What this table holds is the distance to the site's neighbours, density of states near the Fermi level and change in volume per atom of 6 point defects in crystals that contain gallium. None of it is measured: every value comes from r2SCAN+SOC calculations run in the unnamed plane-wave code.

| crystal | crystal structure | defect | mean distance to neighbours (Å) | DOS within 0.4 eV of the Fermi level (states/eV per atom) | change in volume (%) |
|---|---|---|---|---|---|
| GaMo2C | P6_3/mmc | W-doped, cell of 32 atoms | 2.100 | 0.553 | 0.011 |
| Nb2GaC | P6_3/mmc | Ti-doped, cell of 32 atoms | 2.131 | 0.384 | -0.444 |
| Ti10Ga6C | P-31m | 5% Ta | 2.694 | 0.809 | 0.224 |
| Ba3Al3Ga2 | P6_3/mmc | In-doped, cell of 32 atoms | 2.855 | 0.405 | 1.268 |
| Ta2GaC | P6_3/mmc | In-doped, cell of 32 atoms | 2.996 | 0.346 | 1.223 |
| BaGa6Ir | P4/mmm | La-doped, cell of 32 atoms | 3.409 | 0.364 | -1.599 |

Looking across the table, a higher density of states near the Fermi level tends to come with a smaller distance to the site's neighbours. An exception is Ti10Ga6C with 5% Ta: its density of states near the Fermi level is higher than that of W-doped GaMo2C (0.809 states/eV per atom against 0.553 states/eV per atom), yet its distance to the site's neighbours is larger (2.694 Å against 2.100 Å). Ti10Ga6C with 5% Ta comes out with the highest density of states near the Fermi level in the table, 0.809 states/eV per atom, while In-doped Ta2GaC has the lowest, 0.346 states/eV per atom.